The table lists the effective electron mass and minimum direct gap of 12 crystals that contain tellurium, calculated with WC in GPAW. All structures had been relaxed with r2SCAN before these calculations. Mean atomic mass is determined by the formula and was not calculated.

| crystal | structure | electron mass (mₑ) | mean atomic mass (u) | minimum direct gap (eV) |
|---|---|---|---|---|
| KTeCN | Pbcm | 0.83 | 48 | 2.866 |
| Ca4Te3Se | P-4m2 | 0.27 | 78 | 2.409 |
| CsAu3Te2 | P-3m1 | 0.30 | 163 | 2.281 |
| Mg4Te3Se | P-4m2 | 0.19 | 70 | 2.077 |
| Cd2Pb2Te3Se | P3m1 | 0.23 | 138 | 1.243 |
| CdPbTeSe | P3m1 | 0.35 | 132 | 1.082 |
| Zn4Te3Se | P-4m2 | 0.08 | 90 | 0.962 |
| Zn3Te2Se | Imm2 | 0.08 | 88 | 0.962 |
| ZnPbTeSe | P3m1 | 0.38 | 120 | 0.950 |
| InCu2BTe4 | I-4 | 0.07 | 95 | 0.633 |
| AlGaAg2Te4 | I-4 | 0.07 | 103 | 0.611 |
| Cd4Te3Se | Pmm2 | 0.04 | 114 | 0.410 |

- The minimum direct gap ranges from 0.410 eV for Cd4Te3Se to 2.866 eV for KTeCN.
- Crystals with a larger effective electron mass tend to have a larger minimum direct gap as well.
- An exception is ZnPbTeSe. With a larger effective electron mass than Mg4Te3Se (0.38 mₑ and 0.19 mₑ), it has the smaller minimum direct gap (0.950 eV and 2.077 eV).

Not all of these crystals need be attainable in practice. Calculations of this type cannot decide that, and some exist only on paper.